Using GPAW at the PBE level, the maximum gap near the Fermi level and change in volume per atom were computed for 12 point defects in crystals that contain bromine, and the table below reports them.

```
crystal,crystal structure,defect,max. gap near the Fermi level (eV),change in volume (%)
Na3BrO,Pm-3m,25% S,2.1,-1.7
Rb2SnBr6,Fm-3m,4.17% Te,0.4,0.7
KBr,R-3m,"12.5% Ba, −2.4% biaxial strain in the (111) plane",4.0,4.2
Cs3Sb2Br9,P-3m1,25% Mg,2.2,-2.8
CsK3Br4,Im-3m,12.5% Se,2.8,-0.2
NaAgBrCl,R3m,25% Pb,2.3,11.6
Cs2Na2PBr,P4mm,25% Pb,0.4,24.5
Zn2PBr,R3m,"S-doped, +1% biaxial strain in the (0001) plane, cell of 28 atoms",0.3,-0.2
CsPb2Br5,I4/mcm,"Ba-doped, cell of 32 atoms",3.0,-1.4
K2PtBr4,P4/mmm,"6.25% Se, +2.4% biaxial strain in the (001) plane",0.8,-0.6
WSBr,F-43m,25% Te,0.3,2.5
LiBr,rock salt,6.25% Mn,2.2,0.5
```

No clear connection between the change in volume per atom and the maximum gap near the Fermi level can be seen in these results.